We take 9 crystals of space group P-4m2 and compare their band gaps, calculated with HSEsol using VASP. Structure relaxation was done first, with PBE, and the values here build on those structures. The mean atomic mass column comes from the formula alone, not from the calculations.

| crystal | band gap (eV) | mean atomic mass (u) |
|---|---|---|
| InCuTe2 | 0.57 | 108.39 |
| B2AsN | 0.65 | 27.64 |
| Si3Sn | 0.72 | 50.74 |
| GaBP2 | 1.05 | 35.62 |
| ZnCdO2 | 1.31 | 52.45 |
| Cd2SeS | 1.55 | 83.96 |
| MgSnN2 | 1.80 | 42.76 |
| AlInP2 | 2.22 | 50.94 |
| ScTaO4 | 3.98 | 48.32 |

Looking at band gap, the range runs from 0.57 eV for InCuTe2 up to 3.98 eV for ScTaO4. In this table, band gap and mean atomic mass show no clear relation.